The table below lists the lattice parameter b and volume per atom of 8 crystals of space group P2/m that contain sulfur, all calculated with PBE in CP2K.

```
crystal    b (Å)  volume per atom (Å³)
Pb4Te2SeS   4.50                 32.19
Pb6Se5S     4.39                 29.90
Sn6Se5S     4.29                 27.80
MgSnPb4S6   4.15                 25.39
Ge6Se5S     3.99                 22.49
ZrHfNb2S8   3.87                 19.08
FeSeS       3.51                 15.45
WMoSO9      3.76                 13.40
```

There is a general tendency for the lattice parameter b to increase along with the volume per atom, with some departures from it. One departure concerns FeSeS and WMoSO9. The volume per atom is 15.45 Å³ for FeSeS and 13.40 Å³ for WMoSO9, while the lattice parameter b is 3.51 Å and 3.76 Å respectively, so the lattice parameter b of FeSeS is smaller despite the larger volume per atom.

A consistent increase of the lattice parameter b is seen down the group: Ge6Se5S 3.99 Å, Sn6Se5S 4.29 Å, Pb6Se5S 4.39 Å. The 3 crystals that contain lead have a mean lattice parameter b of 4.35 Å, compared with 3.88 Å for the others.

Whether all of these crystals can actually be made is not shown by such calculations, and some are known only on paper.